GPAW was used with PBEsol for all entries. The table holds electron affinity, minimum direct gap and ionisation energy. It covers 11 sheets that contain sulfur. The crystal structures were relaxed beforehand with PBE.

```json
[
  {"crystal": "Al2SeS2", "electron affinity (eV)": 3.6, "minimum direct gap (eV)": 0.490, "ionisation energy (eV)": 4.1},
  {"crystal": "Al3Se2S", "electron affinity (eV)": 4.0, "minimum direct gap (eV)": 1.927, "ionisation energy (eV)": 5.9},
  {"crystal": "Ga3Se2S", "electron affinity (eV)": 4.0, "minimum direct gap (eV)": 2.031, "ionisation energy (eV)": 5.9},
  {"crystal": "VReS4", "electron affinity (eV)": 4.6, "minimum direct gap (eV)": 1.318, "ionisation energy (eV)": 5.7},
  {"crystal": "ScBiS3", "electron affinity (eV)": 4.6, "minimum direct gap (eV)": 2.031, "ionisation energy (eV)": 6.6},
  {"crystal": "In3Se2S", "electron affinity (eV)": 4.7, "minimum direct gap (eV)": 1.498, "ionisation energy (eV)": 6.1},
  {"crystal": "PtS2", "electron affinity (eV)": 4.7, "minimum direct gap (eV)": 1.829, "ionisation energy (eV)": 6.4},
  {"crystal": "Bi4Te2Se3S", "electron affinity (eV)": 5.0, "minimum direct gap (eV)": 1.048, "ionisation energy (eV)": 5.7},
  {"crystal": "BiPS3", "electron affinity (eV)": 5.2, "minimum direct gap (eV)": 0.693, "ionisation energy (eV)": 5.8},
  {"crystal": "HfSeS", "electron affinity (eV)": 5.2, "minimum direct gap (eV)": 0.716, "ionisation energy (eV)": 5.8},
  {"crystal": "ZrS2", "electron affinity (eV)": 5.3, "minimum direct gap (eV)": 1.623, "ionisation energy (eV)": 6.5}
]
```

Compare the ionisation energy with the minimum direct gap. Crystals with a higher ionisation energy mostly have a larger minimum direct gap too. This is a tendency, not a rule. Not every pair fits. ZrS2 has the higher ionisation energy, 6.5 eV compared with 5.9 eV for Ga3Se2S. Its minimum direct gap, 1.623 eV, is smaller than the 2.031 eV of Ga3Se2S. BiPS3 and VReS4 likewise go against the tendency. The ionisation energy of BiPS3 is 5.8 eV, and that of VReS4 is 5.7 eV. The higher ionisation energy belongs to BiPS3. Even so, BiPS3 has the smaller minimum direct gap. Its value is 0.693 eV, compared with 1.318 eV for VReS4. VReS4 and BiPS3 have nearly the same ionisation energy: 5.7 eV and 5.8 eV. Their minimum direct gap differs clearly: 1.318 eV and 0.693 eV.